This page gathers work function, density of states near the Fermi level and surface energy for 7 films that contain niobium. None of these numbers are measured. They come from PBEsol calculations run in GPAW.

| crystal | crystal structure | film | work function (eV) | DOS within 0.2 eV of the Fermi level (states/eV per atom) | surface energy (J/m²) |
|---|---|---|---|---|---|
| Nb2CoCuSn2(11-20) | P3m1 | 4.3 Å | 4.404 | 1.0 | 1.464 |
| NbW3(010) | Cmmm | 6.8 Å | 4.830 | 1.0 | 3.431 |
| Nb2GaRh(110) | Pmmm | 9.3 Å | 4.734 | 0.7 | 2.004 |
| Nb2AsP(100) | Imm2 | 8.4 Å | 4.655 | 0.7 | 2.723 |
| TiNbGe2(010) | Cmmm | 9.4 Å | 3.833 | 0.7 | 1.249 |
| HfTiNbN3(010) | Imm2 | 8.7 Å | 2.766 | 0.4 | 1.627 |
| Ta3Nb2C5(010) | Immm | 4.4 Å | 3.419 | 0.3 | 1.928 |

Crystals with a higher density of states near the Fermi level tend to have a larger work function as well, though not in every case. The tendency does not hold for Nb2CoCuSn2(11-20) and Nb2GaRh(110). The density of states near the Fermi level of Nb2CoCuSn2(11-20) is 1.0 states/eV per atom and that of Nb2GaRh(110) is 0.7 states/eV per atom, but the work function of Nb2CoCuSn2(11-20) (4.404 eV) is smaller than that of Nb2GaRh(110) (4.734 eV). The work function ranges from 2.766 eV for HfTiNbN3(010) up to 4.830 eV for NbW3(010).